## Band gaps for a set of crystals of space group P3m1 that contain selenium

The entries in the table are the band gaps of 6 crystals of space group P3m1 that contain selenium, computed with SCAN in VASP 6.6.1. These calculations start from structures relaxed with r2SCAN+D3(BJ), not with the method used for the properties themselves. No calculation enters the mean atomic mass. It follows from the formula of each crystal.

| crystal | mean atomic mass (u) | band gap (eV) |
|---|---|---|
| Ga2In2Se3S | 80 | 1.0 |
| Sn3Se4S2 | 82 | 0.9 |
| Nb2TeSe2S | 84 | 0.0 |
| NbW3SeS7 | 79 | 0.0 |
| In2TeSe | 109 | 0.4 |
| PtSeS | 102 | 0.3 |

Between the mean atomic mass and the band gap there is no clear relation in this table.